# Point defects in crystals that contain sulfur compared by substitution energy, distance to the site's neighbours and density of states near the Fermi level

Here we collect the substitution energy, distance to the site's neighbours and density of states near the Fermi level of 12 point defects in crystals that contain sulfur. Every value was calculated with PBEsol, using the unnamed plane-wave code.

| crystal | crystal structure | defect | substitution energy (eV) | mean distance to neighbours (Å) | DOS within 0.4 eV of the Fermi level (states/eV per atom) |
|---|---|---|---|---|---|
| Cu2GeS3 | Imm2 | N-doped, cell of 30 atoms | 1.7 | 1.9000 | 0.220 |
| Co5NiS8 | F-43m | Cu-doped, cell of 56 atoms | 0.4 | 2.1982 | 0.594 |
| Ni3S4 | Fd-3m | Co-doped, cell of 28 atoms | −0.5 | 2.2182 | 0.555 |
| CoNi2S4 | spinel | Al-doped, cell of 28 atoms | −0.2 | 2.2439 | 0.549 |
| TaWS4 | – | V-doped, sheet, cell of 36 atoms | 0.5 | 2.3528 | 0.416 |
| Re3MoTe4S4 | R3m | Al-doped, cell of 48 atoms | 1.4 | 2.3841 | 0.329 |
| NbWS4 | – | Ta-doped, sheet, cell of 36 atoms | 0.0 | 2.4408 | 0.429 |
| ZnCuS2 | P3m1 | Ag-doped, +2% biaxial strain in the (0001) plane, cell of 36 atoms | 0.5 | 2.4535 | 0.497 |
| Nb3S4 | P6_3/m | P-doped, cell of 28 atoms | 0.5 | 2.5134 | 0.409 |
| Cu3AsS4 | Pmn2_1 | Sb-doped, cell of 32 atoms | 1.5 | 2.5217 | 0.330 |
| Co2CuS4 | spinel | Bi-doped, cell of 28 atoms | 1.9 | 2.5538 | 0.395 |
| Cd2SnSeS2 | I4mm | Ag-doped, cell of 30 atoms | 0.5 | 2.7517 | 0.176 |

The substitution energy and the density of states near the Fermi level mostly pull in opposite directions here: a higher substitution energy usually comes with a lower density of states near the Fermi level. Not every crystal fits, though. Bi-doped Co2CuS4 has a higher substitution energy than Ag-doped Cd2SnSeS2 (1.9 eV against 0.5 eV), yet a higher density of states near the Fermi level (0.395 states/eV per atom against 0.176 states/eV per atom). Comparing Cu-doped Co5NiS8 with Al-doped CoNi2S4 gives a further exception. Although Cu-doped Co5NiS8 has the higher substitution energy of the two (0.4 eV versus −0.2 eV), its density of states near the Fermi level is higher: 0.594 states/eV per atom for Cu-doped Co5NiS8 and 0.549 states/eV per atom for Al-doped CoNi2S4. The mean density of states near the Fermi level is 0.566 states/eV per atom among the 3 crystals that contain nickel, compared with 0.356 states/eV per atom among the rest. Each defect is neutral, and its energy assumes that atoms are exchanged with the pure elements.